### A table of minimum direct gaps for crystals of three elements

CP2K calculations at the revPBE+D3(BJ) level supplied the minimum direct gaps of the 15 crystals of three elements collected here. The structures themselves come from an earlier relaxation with PBEsol. The mean atomic mass column is read off the formula, not computed in the runs.

\begin{tabular}{lrrr}
\hline
crystal & structure & mean atomic mass (u) & minimum direct gap (eV) \\
\hline
Al3Sb2P & I-4m2 & 59.24 & 0.92 \\
Li4HN & I4\_1/a & 7.13 & 2.57 \\
Li2SnN2 & P-3m1 & 32.12 & 2.21 \\
ZnSnO3 & R-3 & 46.42 & 1.59 \\
Si3Ge3N8 & R3 & 29.59 & 3.20 \\
AlIn2P3 & I-4m2 & 58.26 & 1.42 \\
Al4Sb3As & P-43m & 68.52 & 1.01 \\
GaAgSe2 & I-42d & 83.88 & 0.35 \\
BPO4 & P3\_121 & 17.63 & 7.46 \\
Na3SbSe4 & I-43m & 63.33 & 0.92 \\
GaAlP2 & Pmc2\_1 & 39.66 & 1.72 \\
MgAl2O4 & spinel & 20.32 & 5.39 \\
NaBiS2 & R-3m & 74.02 & 1.68 \\
CdAl2O4 & spinel & 32.91 & 2.92 \\
GeTe2O6 & P2\_1/c & 47.09 & 3.83 \\
\hline
\end{tabular}

A larger minimum direct gap generally goes with a lower mean atomic mass here, although individual crystals may not follow it. GeTe2O6 and Li2SnN2 do not fit the pattern. The minimum direct gap of GeTe2O6, 3.83 eV, is larger than that of Li2SnN2, 2.21 eV, but its mean atomic mass is higher: 47.09 u versus 32.12 u.

NaBiS2 and Al3Sb2P likewise do not follow the rule. The minimum direct gap of NaBiS2 is 1.68 eV and thus larger than that of Al3Sb2P at 0.92 eV, whereas the mean atomic mass of NaBiS2, 74.02 u, is higher than that of Al3Sb2P, 59.24 u. The 5 crystals that contain oxygen have a mean minimum direct gap of 4.24 eV, against 1.60 eV for the rest. At the top stands BPO4, whose minimum direct gap of 7.46 eV is the largest in the table. At the other end lies GaAgSe2, at 0.35 eV.